**Change in volume per atom and distance to the site's neighbours for a set of aluminium-doped crystals**

For 13 aluminium-doped crystals, change in volume per atom and distance to the site's neighbours were calculated with LDA using CP2K. The results are given below.

| crystal | crystal structure | defect | change in volume (%) | mean distance to neighbours (Å) |
|---|---|---|---|---|
| Si3Ge | P2/m | Al-doped, cell of 32 atoms | 0.8 | 2.407 |
| ZrSe2 | CdI2 type | Al-doped, cell of 27 atoms | -0.8 | 2.568 |
| Sb | R-3m | Al-doped, cell of 32 atoms | -1.2 | 2.970 |
| Ge3TeSeS | P3m1 | Al-doped, cell of 24 atoms | -1.3 | 2.600 |
| SnPb3S4 | Cmmm | Al-doped, cell of 32 atoms | -0.5 | 2.566 |
| SiGe5 | C2/m | Al-doped, cell of 24 atoms | 0.6 | 2.418 |
| Si5Sn | P-3m1 | Al-doped, cell of 36 atoms | 0.3 | 2.494 |
| Ge | P6_3/mmc | Al-doped, cell of 32 atoms | 0.3 | 2.417 |
| PbTe | rock salt | Al-doped, cell of 32 atoms | -1.5 | 2.980 |
| MgGeP2 | I-42d | Al-doped, cell of 32 atoms | 0.3 | 2.333 |
| Si4Ge7Sn | P3m1 | Al-doped, cell of 36 atoms | 0.3 | 2.500 |
| SiSe2 | Ibam | Al-doped, cell of 36 atoms | -0.4 | 2.378 |
| SiGe3 | R3m | Al-doped, cell of 28 atoms | 0.8 | 2.427 |

The distance to the site's neighbours ranges from 2.333 Å for Al-doped MgGeP2 to 2.980 Å for Al-doped PbTe. Change in volume per atom and distance to the site's neighbours tend to move in opposite directions here. Crystals with a larger change in volume per atom mostly show a smaller distance to the site's neighbours. Compared with Al-doped MgGeP2, Al-doped SiGe3 has a larger change in volume per atom (0.8 % against 0.3 %) but a larger distance to the site's neighbours (2.427 Å against 2.333 Å), contrary to the tendency. Mean distance to the site's neighbours: 2.443 Å for the 7 crystals that contain germanium, 2.659 Å for the remaining ones.